The table below lists the volume per atom and minimum optical phonon frequency of 15 crystals of space group Imm2, all calculated with MACE-MPA-0 in MACE.

```
crystal     volume per atom (Å³)  min. optical phonon at Γ (cm⁻¹)
VMoP2                     13.547                           167.41
WMo3C4                    10.280                           144.86
VNiPt                     13.211                           123.36
Ti2AlAs                   16.458                            87.17
Zn3CdSn2O8                12.739                            73.88
Si2GeSnO8                  9.594                            69.56
SrZn2Si2                  19.719                            68.84
Al2MoB2                   12.293                            65.14
Si4Ge5Sn                  22.966                            61.56
Si4Ge4PbC                 20.971                            41.21
HfTiPb2O6                 13.773                            38.48
BaCaNb2O6                 13.538                           -55.24
SiGeSn2Se8                25.874                          -114.47
CaZrAl2O6                 10.274                          -163.15
Hf3Si3N8                  11.785                          -194.33
```

We looked for a connection between minimum optical phonon frequency and volume per atom in these data but found none that is clear.

A negative value in the phonon table should not be read as a real frequency below zero. It stands for an imaginary frequency, and that is a sign that the structure is unstable in this form.